Listed below are the maximum zone-centre phonon frequency without LO shift, lattice parameter b and minimum optical phonon frequency of 8 crystals of space group Fmm2 that contain platinum. None of the values is taken from experiment: each was calculated with PET-OMat-S, with UPET used for the runs.

| crystal | max. phonon at Γ, no LO shift (cm⁻¹) | b (Å) | min. optical phonon at Γ (cm⁻¹) |
|---|---|---|---|
| Fe2NiPtB2 | 501 | 7.237 | -140 |
| CoNi2PtB2 | 501 | 7.206 | 49 |
| FeCoPt2B2 | 442 | 7.330 | -80 |
| Al3Cu2Pt | 370 | 8.600 | 53 |
| Co7Pt | 288 | 8.183 | 110 |
| PtRh7 | 235 | 8.858 | 108 |
| PtIr7 | 189 | 8.972 | 85 |
| Fe3PtB2 | 498 | 7.316 | -120 |

On the whole, a larger lattice parameter b is accompanied by a lower maximum zone-centre phonon frequency without LO shift, though some exceptions occur. Exceptions do occur. For Al3Cu2Pt, a lattice parameter b of 8.600 Å is found together with a maximum zone-centre phonon frequency without LO shift of 370 cm⁻¹, and for Co7Pt, a lattice parameter b of 8.183 Å together with a maximum zone-centre phonon frequency without LO shift of 288 cm⁻¹. Thus Al3Cu2Pt has the larger lattice parameter b, but its maximum zone-centre phonon frequency without LO shift is higher. Averaged over the 4 crystals that contain boron, the lattice parameter b comes to 7.272 Å, against 8.653 Å for the crystals that do not. The largest lattice parameter b in the table is found for PtIr7, at 8.972 Å, and the smallest lattice parameter b for CoNi2PtB2, at 7.206 Å. It should be observed that the negative entries in the phonon table stand for imaginary frequencies. Their presence means that the structure is unstable in this form. Whether all of these crystals can actually be made is not shown by calculations of this kind, and some exist only on paper.